I calculated the refractive index and effective electron mass of 7 crystals that contain hafnium with r2SCAN+D3(BJ)-ATM. The program used was the unnamed code. The results are collected in the table. The atomic positions and cells were relaxed with r2SCAN beforehand.

| crystal | long-wavelength refractive index | electron mass (mₑ) |
|---|---|---|
| HfTi3O8 (C222) | 2.33 | 0.7 |
| Zr3HfO8 (C222) | 2.01 | 0.7 |
| HfSi3O8 (C222) | 1.84 | 1.9 |
| HfSn3O8 (C222) | 1.94 | 0.3 |
| ZrHf3O8 (P1) | 2.19 | 2.0 |
| MgHfIn2O6 (P-3m1) | 2.09 | 0.3 |
| HfTiO4 (Pmc2_1) | 1.85 | 1.6 |

Knowing the effective electron mass of a crystal in this table does not help much to guess its refractive index.